Here you find calculated outward shift of the neighbours and maximum shift of a host atom for 9 point defects in crystals that contain germanium. The method is CHGNet 0.3.0, and the program is the chgnet package.

```
crystal	crystal structure	defect	mean outward shift of neighbours (Å)	max. shift of a host atom (Å)
Si9Ge	Cm	Si vacancy (site 6 of 9), cell of 29 atoms	-0.6	2.32
Si4GeSnN8	Pm	Si vacancy (site 3 of 4), cell of 27 atoms	-0.4	1.60
SiGe	zinc blende	Si-on-Ge antisite, cell of 54 atoms	-0.1	0.06
WMoSi3Ge	P4mm	W-on-Ge antisite, cell of 24 atoms	0.0	0.22
Si5GeN8	Pm	N vacancy (site 2 of 8), cell of 27 atoms	0.0	0.23
Ge3N4	P6_3/m	N vacancy (site 2 of 2), cell of 27 atoms	0.1	0.12
Si3GeO8	Cmmm	O vacancy (site 3 of 3), cell of 23 atoms	0.2	0.24
MgZnGe4O10	Amm2	Ge vacancy (site 2 of 2), cell of 47 atoms	0.2	1.15
Cd2SiGeO6	R3	Cd-on-Ge antisite, cell of 40 atoms	0.3	0.39
```

We find no clear link between maximum shift of a host atom and outward shift of the neighbours in this data. The mean outward shift of the neighbours is 0.2 Å for the 3 crystals that contain oxygen. It is -0.2 Å for the remaining crystals.